# Calculated elastic constant C13, longitudinal speed of sound and lattice parameter a of crystals with the wurtzite structure

For 16 crystals with the wurtzite structure, the elastic constant C13, longitudinal speed of sound and lattice parameter a were calculated with LDA using GPAW, and the results are given below.

```
crystal,C13 (GPa),longitudinal speed of sound (km/s),a (Å)
SiC,61,12.2,3.0625
BP,30,11.5,3.1601
ZnO,123,6.1,3.1762
GaN,120,7.7,3.1963
InN,97,5.6,3.4960
CdO,105,4.4,3.5793
ZnS,51,5.6,3.7312
AlP,48,7.9,3.8369
GaAs,34,5.0,3.9686
AlAs,38,5.8,3.9760
MgS,47,6.3,3.9826
InP,40,4.9,4.1031
SiSn,28,5.1,4.1858
CdSe,43,3.7,4.2408
InAs,34,4.1,4.2431
MgTe,27,3.7,4.5071
```

Most crystals with a higher longitudinal speed of sound show a smaller lattice parameter a, although the pattern is not strict. MgS has a higher longitudinal speed of sound than CdO (6.3 km/s against 4.4 km/s), yet its lattice parameter a is larger: 3.9826 Å against 3.5793 Å. Of all entries, MgTe has the largest lattice parameter a, 4.5071 Å, and SiC the smallest, 3.0625 Å.